# Films that contain gallium: electron affinity, minimum direct gap and ionisation energy

We calculated the electron affinity, minimum direct gap and ionisation energy of 10 films that contain gallium with PBEsol, using GPAW 26.7.0, and list them in the table. All structures had been relaxed with r2SCAN before the properties were calculated with a different method.

| crystal | crystal structure | film | electron affinity (eV) | minimum direct gap (eV) | ionisation energy (eV) |
|---|---|---|---|---|---|
| Al2GaSb2As(010) | Imm2 | 6.4 Å | 4.69 | 0.433 | 4.87 |
| GaIn2SbAs2(100) | Imm2 | 8.6 Å | 3.79 | 1.007 | 4.80 |
| Ga4Sb3As(010) | Cm | 8.5 Å | 3.83 | 1.025 | 4.57 |
| Ga3InSb2As2(11-20) | P3m1 | 8.6 Å | 3.74 | 1.094 | 4.83 |
| Ga3In2As5(010) | Cm | 8.2 Å | 3.82 | 1.128 | 4.90 |
| GaAlAs2(100) | Pmn2_1 | 8.0 Å | 4.02 | 1.160 | 5.12 |
| AlGa2P3(100) | C2 | 11.6 Å | 4.22 | 1.198 | 5.39 |
| GaIn3P4(010) | Cm | 10.2 Å | 3.90 | 1.381 | 5.28 |
| AlGa4P5(100) | Imm2 | 3.9 Å | 3.73 | 2.009 | 5.74 |
| Ga2O3(0001) | R-3c | 6.7 Å | 4.08 | 3.114 | 7.11 |

On the whole, the minimum direct gap is larger where the ionisation energy is higher, although the rule is not strict. Al2GaSb2As(010) and Ga4Sb3As(010) provide a counterexample. The ionisation energy of Al2GaSb2As(010) is higher (4.87 eV against 4.57 eV), but the minimum direct gap of Al2GaSb2As(010) is smaller (0.433 eV against 1.025 eV). The ionisation energy ranges from 4.57 eV for Ga4Sb3As(010) up to 7.11 eV for Ga2O3(0001). Averaged over the 6 crystals that contain arsenic, the ionisation energy comes to 4.85 eV. For the remaining crystals the mean is 5.88 eV.